Below you'll find 13 crystals that contain selenium with their volume per atom, density and band gap. These are calculated values. The method was PBEsol+U, run in Quantum ESPRESSO 7.5. Mean atomic mass needs no calculation here. The formula alone gives it.

\begin{tabular}{lrrrrr}
\hline
crystal & structure & volume per atom (Å³) & density (g/cm³) & band gap (eV) & mean atomic mass (u) \\
\hline
FeRuSe4 & P2/m & 17.25 & 7.584 & 0.639 & 78.8 \\
Zn2BeSeS2 & P3m1 & 18.67 & 4.194 & 2.025 & 47.1 \\
Zn2SeS & P-4m2 & 20.82 & 4.822 & 1.638 & 60.4 \\
Zn4Se3S & P-43m & 21.75 & 5.063 & 1.513 & 66.3 \\
Al3CuAs2Se2 & P-4m2 & 22.25 & 4.218 & 1.242 & 56.5 \\
Al3AuAs2Se2 & P-4m2 & 23.42 & 5.191 & 0.432 & 73.2 \\
Zn3CdSe4 & P-4m2 & 23.77 & 5.452 & 0.978 & 78.1 \\
ScCuSe2 & I-42d & 23.86 & 4.635 & 1.455 & 66.6 \\
Zn3HgSe4 & P-4m2 & 23.91 & 6.185 & 0.474 & 89.1 \\
TlCuSe2 & I-42d & 25.26 & 7.000 & 0.000 & 106.5 \\
ZnHgSe2 & P-4m2 & 25.61 & 6.871 & 0.000 & 106.0 \\
Cd4Se3S & P-43m & 27.34 & 5.455 & 0.547 & 89.8 \\
AlCdSbSe & R3m & 28.43 & 4.967 & 0.401 & 85.0 \\
\hline
\end{tabular}

Band gap and mean atomic mass mostly move in opposite directions. Where the band gap is larger, the mean atomic mass is usually lower. FeRuSe4 is one case that doesn't fit. Its band gap of 0.639 eV is larger than the 0.432 eV of Al3AuAs2Se2. Its mean atomic mass of 78.8 u is higher than the 73.2 u of Al3AuAs2Se2.